### Calculated shear modulus, density of states near the Fermi level and Debye temperature for crystals of space group R3m

For 12 crystals of space group R3m, I give the shear modulus, density of states near the Fermi level and Debye temperature below. These are calculated values, obtained with PBEsol as implemented in the unnamed plane-wave code.

| crystal | shear modulus (GPa) | DOS within 0.2 eV of the Fermi level (states/eV per atom) | elastic Debye temperature (K) |
|---|---|---|---|
| ZrTi2NbN4 | 172 | 0.395 | 765 |
| TaWMoC2 | 143 | 0.494 | 473 |
| WSiC2 | 115 | 0.395 | 540 |
| NbVPC | 113 | 0.579 | 607 |
| ZrAlCN | 102 | 0.057 | 647 |
| TaSiC2 | 93 | 0.383 | 494 |
| V2Ru3Ge2 | 85 | 0.186 | 421 |
| ZrHfN2 | 83 | 0.337 | 428 |
| GaIn3Sb2P2 | 27 | 0.038 | 246 |
| CuAgSn | 21 | 0.331 | 199 |
| GaCuTe2 | 20 | 0.181 | 203 |
| AgAuSn | 19 | 0.312 | 158 |

- As a rule, the shear modulus is higher where the Debye temperature is higher, with some exceptions.
- ZrAlCN and TaWMoC2 do not fit the tendency. With 647 K against 473 K, ZrAlCN has the higher Debye temperature, while its shear modulus of 102 GPa is lower than the 143 GPa of TaWMoC2.
- The highest shear modulus in the table belongs to ZrTi2NbN4, at 172 GPa, and the lowest to AgAuSn, at 19 GPa.
- Averaged over the 5 crystals that contain carbon, the shear modulus is 113 GPa, against 61 GPa for the rest.